Computed defect formation energy, outward shift of the neighbours and maximum shift of a host atom of silicon vacancies in crystals that contain tin

The table lists 11 silicon vacancies in crystals that contain tin together with their defect formation energy, outward shift of the neighbours and maximum shift of a host atom, calculated with PBE in CP2K.

```
crystal     crystal structure                                                                                defect  defect formation energy (eV)  mean outward shift of neighbours (Å)  max. shift of a host atom (Å)
Si4GeSn3                  R3m                                            Si vacancy (site 3 of 4), cell of 31 atoms                          1.28                                  −0.2                            0.4
Si2Ge3Sn                 P3m1                                            Si vacancy (site 2 of 2), cell of 23 atoms                          1.95                                  −0.2                            0.4
Si2GeSn                 P-4m2                 Si vacancy, +2.4% biaxial strain in the (001) plane, cell of 31 atoms                          1.72                                  −0.2                            0.4
SiSn7                   P-43m                                                          Si vacancy, cell of 31 atoms                          1.26                                  −0.5                            0.5
Si14GeSn                 Amm2                                            Si vacancy (site 7 of 7), cell of 31 atoms                          3.04                                   0.3                            0.8
Si5Ge2SnC4                 Cm                                            Si vacancy (site 1 of 5), cell of 23 atoms                          2.56                                   0.8                            0.9
Si4Ge7Sn                 P3m1                                            Si vacancy (site 3 of 4), cell of 47 atoms                          1.79                                  −0.5                            2.0
Si4Ge3Sn                   Pm  Si vacancy (site 3 of 4), +0.75% biaxial strain in the (100) plane, cell of 31 atoms                          1.03                                  −0.5                            2.0
Si3Ge5Sn2                 R3m                                            Si vacancy (site 1 of 3), cell of 29 atoms                          0.55                                  −0.5                            2.0
Si5Ge4Sn3                P3m1                                            Si vacancy (site 2 of 5), cell of 35 atoms                          0.94                                  −0.5                            2.1
Si5Ge4Sn                 Imm2                                            Si vacancy (site 4 of 5), cell of 49 atoms                          0.66                                  −0.6                            2.4
```

A higher defect formation energy goes, as a rule, with a larger outward shift of the neighbours. An exception is the Si vacancy in Si4Ge7Sn compared with the Si vacancy in Si4GeSn3. Although the Si vacancy in Si4Ge7Sn has the higher defect formation energy, 1.79 eV against 1.28 eV, its outward shift of the neighbours of −0.5 Å is smaller than the −0.2 Å of the Si vacancy in Si4GeSn3. The defects are neutral, and their energies refer to atoms exchanged with the pure elements.